Calculations with LDA in VASP 6.6.1 provide the density of states near the Fermi level and density of the 16 crystals of space group Pmmm compiled below.

```
crystal,DOS within 0.2 eV of the Fermi level (states/eV per atom),density (g/cm³)
AlAuPbAs2,0.34,7.26
Sc2ZrAs2Se2,0.38,5.43
NbMoB4,0.40,7.31
Pt3PbS4,0.41,9.36
LiAlPbAs2,0.46,5.34
TaNbSi2,0.47,9.01
HfTiSi2,0.48,7.70
ZrWSi2,0.55,8.85
TaVSi2,0.58,8.63
Fe2PdPt,0.70,13.29
ZrVSi2,0.74,5.58
Fe2Ni2Pd3Rh,0.96,10.87
MnFeNi4Pt2,0.99,13.06
LiCdAu2Rh4,1.45,13.14
Ni3Pt,1.66,13.52
Ni3Pd,1.68,10.47
```

Across the table, density of states near the Fermi level and density tend to increase together: crystals with a higher density of states near the Fermi level mostly have a higher density. ZrVSi2 and Pt3PbS4 run counter to this trend. The density of states near the Fermi level is 0.74 states/eV per atom for ZrVSi2 and 0.41 states/eV per atom for Pt3PbS4, whereas the density is 5.58 g/cm³ and 9.36 g/cm³, so that the density of ZrVSi2 is lower despite its higher density of states near the Fermi level. The density of states near the Fermi level ranges from 0.34 states/eV per atom for AlAuPbAs2 to 1.68 states/eV per atom for Ni3Pd.